# Crystals of space group Pmmm that contain palladium, lattice parameter b, lattice parameter a and minimum optical phonon frequency

Below are the lattice parameter b, lattice parameter a and minimum optical phonon frequency of 17 crystals of space group Pmmm that contain palladium. All values were calculated with EAM, using LAMMPS.

```
crystal       b (Å)  a (Å)  min. optical phonon at Γ (cm⁻¹)
Fe2Ni2PdPt3  3.7782   3.79                            81.95
Fe2Co3Pd3    3.7445   3.68                           113.16
Fe2CoNi4Pd   3.6170   3.63                           125.42
Fe2Ni5Pd     3.6088   3.62                           125.20
Co2Ni4PdPt   3.6215   3.62                           101.09
NiAg2Pd      3.9240   2.78                            77.56
FePd3        3.7978   2.71                            90.69
FePd2Pt3     3.8428   2.71                            28.46
NiPdPt2      3.7529   2.71                            72.31
FePd2Pt      3.8157   2.68                            91.67
Fe3Pd4Pt     5.3769   2.68                            62.82
CoNiPd2      3.6710   2.68                            92.21
FeCoPd2      3.6945   2.68                            93.15
Co2PdPt      3.6268   2.66                            87.42
Fe2CoPd      3.5785   2.63                           109.36
Co3Pd        3.5694   2.61                           113.37
Ni3Pd        3.5590   2.59                           110.28
```

Crystals with a larger lattice parameter b mostly have a lower minimum optical phonon frequency. Fe2CoNi4Pd and Ni3Pd run against this tendency. Fe2CoNi4Pd has the larger lattice parameter b, 3.6170 Å against 3.5590 Å, but its minimum optical phonon frequency, 125.42 cm⁻¹, is higher than the 110.28 cm⁻¹ of Ni3Pd. Likewise, Fe2Co3Pd3 has a larger lattice parameter b than Co2Ni4PdPt (3.7445 Å vs. 3.6215 Å) and nevertheless a higher minimum optical phonon frequency (113.16 cm⁻¹ vs. 101.09 cm⁻¹). With lattice parameter b values of 3.7782 Å and 3.8428 Å, Fe2Ni2PdPt3 and FePd2Pt3 are nearly alike in this respect, yet their minimum optical phonon frequency is 81.95 cm⁻¹ and 28.46 cm⁻¹, respectively. The 7 crystals that contain platinum have a mean minimum optical phonon frequency of 75.10 cm⁻¹. The others have a mean of 105.04 cm⁻¹.